**Values of mean nearest-neighbour distance, minimum optical phonon frequency, band gap and maximum zone-centre phonon frequency without LO shift for crystals that contain sulfur**

Below are 15 crystals that contain sulfur with their mean nearest-neighbour distance, minimum optical phonon frequency, band gap and maximum zone-centre phonon frequency without LO shift. The values come from calculations with PBE+D3(BJ), run in CP2K 2026.2.

| crystal | structure | mean nearest-neighbour distance (Å) | min. optical phonon at Γ (cm⁻¹) | band gap (eV) | max. phonon at Γ, no LO shift (cm⁻¹) |
|---|---|---|---|---|---|
| AgSbS2 | R-3m | 2.74 | 78.60 | 0.0 | 250.40 |
| Ga2TeS | P-6m2 | 2.48 | 79.37 | 0.0 | 328.27 |
| CdHgTeS | P-4m2 | 2.65 | 11.18 | 0.0 | 245.50 |
| ZnHgTeS | P-4m2 | 2.53 | -156.77 | 0.0 | 260.87 |
| Hg6Te3SeS2 | P31m | 2.66 | 11.11 | 0.0 | 247.17 |
| Hg6SeS5 | P-4m2 | 2.58 | 15.39 | 0.0 | 263.16 |
| LaAlS3 | I-4m2 | 2.51 | 15.64 | 0.2 | 416.11 |
| Zn2TeS | P3m1 | 2.41 | 45.67 | 0.2 | 298.85 |
| In4SeS3 | Pm | 2.56 | 40.07 | 0.6 | 307.45 |
| SnS2 | P4_2/nmc | 2.44 | 44.96 | 0.7 | 370.15 |
| Sn2SeS3 | P3m1 | 2.63 | 32.38 | 0.8 | 333.71 |
| Zn4TeS3 | Cm | 2.37 | 26.41 | 0.8 | 313.06 |
| CdPbS2 | P3m1 | 2.63 | 13.57 | 1.2 | 269.72 |
| SiS2 | P4_2/nmc | 2.15 | 51.68 | 1.4 | 650.57 |
| K8SeS3 | Pm-3m | 3.20 | 74.49 | 2.4 | 182.45 |

The maximum zone-centre phonon frequency without LO shift and the mean nearest-neighbour distance tend to run opposite. A higher maximum zone-centre phonon frequency without LO shift usually comes with a smaller mean nearest-neighbour distance. One exception is LaAlS3 against Zn4TeS3. LaAlS3 has the higher maximum zone-centre phonon frequency without LO shift (416.11 cm⁻¹ against 313.06 cm⁻¹), but its mean nearest-neighbour distance is larger: 2.51 Å against 2.37 Å. Sn2SeS3 and Zn2TeS likewise do not follow the tendency. With 333.71 cm⁻¹, the maximum zone-centre phonon frequency without LO shift of Sn2SeS3 is higher than the 298.85 cm⁻¹ of Zn2TeS. Its mean nearest-neighbour distance of 2.63 Å is nonetheless larger than 2.41 Å. K8SeS3 has the largest mean nearest-neighbour distance in the table, 3.20 Å. SiS2 has the smallest mean nearest-neighbour distance, 2.15 Å. Read negative values in the phonon table as imaginary frequencies. Any imaginary frequency marks the structure as unstable in this form.